The table below lists substitution energy and density of states near the Fermi level for 8 phosphorus-doped crystals. All values were calculated with PBE in CP2K.

| crystal | crystal structure | defect | substitution energy (eV) | DOS within 0.4 eV of the Fermi level (states/eV per atom) |
|---|---|---|---|---|
| MoSi3C4 | Cm | P-doped, cell of 32 atoms | 1.1 | 0.25 |
| ZrHfN2 | P-1 | P-doped, cell of 32 atoms | 3.1 | 0.32 |
| NbMoCN | P6_3mc | P-doped, cell of 32 atoms | 0.6 | 0.30 |
| Hf2S | P6_3/mmc | P-doped, cell of 24 atoms | 0.3 | 0.35 |
| LaSe | rock salt | P-doped, cell of 32 atoms | 0.3 | 0.52 |
| IrTeSe | R3 | P-doped, cell of 24 atoms | -0.7 | 0.61 |
| Nb2AlC | R-3m | P-doped, cell of 28 atoms | 1.4 | 0.59 |
| SiGe6C | P3m1 | P-doped, cell of 32 atoms | -0.1 | 0.14 |

In this table, the substitution energy and the density of states near the Fermi level show no clear relation. Among these crystals, P-doped IrTeSe has the highest density of states near the Fermi level (0.61 states/eV per atom) and P-doped SiGe6C the lowest (0.14 states/eV per atom). Defect energies are for neutral defects, with atoms exchanged with the pure elements.